Densities of states near the Fermi level of crystals that contain tin: calculated values

For 12 crystals that contain tin, I calculated the densities of states near the Fermi level with PBEsol in GPAW. The results are in the table below. The column for mean atomic mass requires no calculation, since it follows from the formula. Calculations of this kind do not show whether all of these crystals can actually be made, and some of them exist only on paper.

\begin{tabular}{lrr}
\hline
crystal & DOS within 0.2 eV of the Fermi level (states/eV per atom) & mean atomic mass (u) \\
\hline
Si2GeSnP4 (I-4) & 0.36 & 46.43 \\
Mg3Sn (P6\_3/mmc) & 0.45 & 47.91 \\
MgCd2Sn2S5 (Imm2) & 0.13 & 64.68 \\
SiSn3C2 (P3m1) & 0.30 & 68.04 \\
Ni2CuSn (Pmm2) & 0.57 & 74.91 \\
ZrMoSnC (Pmm2) & 0.89 & 79.47 \\
SiGeSn2 (R3m) & 0.19 & 84.53 \\
CoSn (NiAs type) & 0.98 & 88.82 \\
Ni3Ag3Sn2 (P4mm) & 0.58 & 92.14 \\
LuNi2Sn (Heusler) & 0.64 & 102.77 \\
HgSn2Te2Se (I4/mmm) & 0.28 & 128.70 \\
GeSnPb3 (Cm) & 0.21 & 162.59 \\
\hline
\end{tabular}

As far as this table shows, the mean atomic mass gives no clear indication of the density of states near the Fermi level. Taking separately the 3 crystals that contain germanium, I find a mean density of states near the Fermi level of 0.25 states/eV per atom, compared with 0.54 states/eV per atom for the other crystals.